## Calculated volume per atom, density and lattice parameter c of crystals of space group P422 that contain tellurium

Below are PET-OMat-S values of volume per atom, density and lattice parameter c for 9 crystals of space group P422 that contain tellurium, all calculated with UPET 0.3.1.

```
crystal  volume per atom (Å³)  density (g/cm³)   c (Å)
TaWTe8                   29.9             7.70  6.5363
TaVTe8                   29.4             7.08  6.6232
TaNbTe8                  30.0             7.16  6.6554
TiWTe8                   29.1             7.15  6.7221
HfWTe8                   30.3             7.58  6.8704
ZrWTe8                   30.4             7.09  6.9012
ZrMoTe8                  30.5             6.57  6.9610
NbSbTe8                  33.8             6.07  7.7122
WSnTe8                   34.5             6.37  8.0075
```

WSnTe8 has the largest lattice parameter c (8.0075 Å) and TaWTe8 the smallest lattice parameter c (6.5363 Å). A larger volume per atom mostly goes with a larger lattice parameter c, though not in every case. The trend does not hold for TaWTe8 and TiWTe8, among others: TaWTe8 has the larger volume per atom of the two (29.9 Å³ against 29.1 Å³) but a smaller lattice parameter c (6.5363 Å against 6.7221 Å). The 3 crystals that contain tantalum have a mean lattice parameter c of 6.6050 Å, the others one of 7.1957 Å. Moving one element down its group does not change the lattice parameter c in a consistent direction (TiWTe8 6.7221 Å, ZrWTe8 6.9012 Å, HfWTe8 6.8704 Å).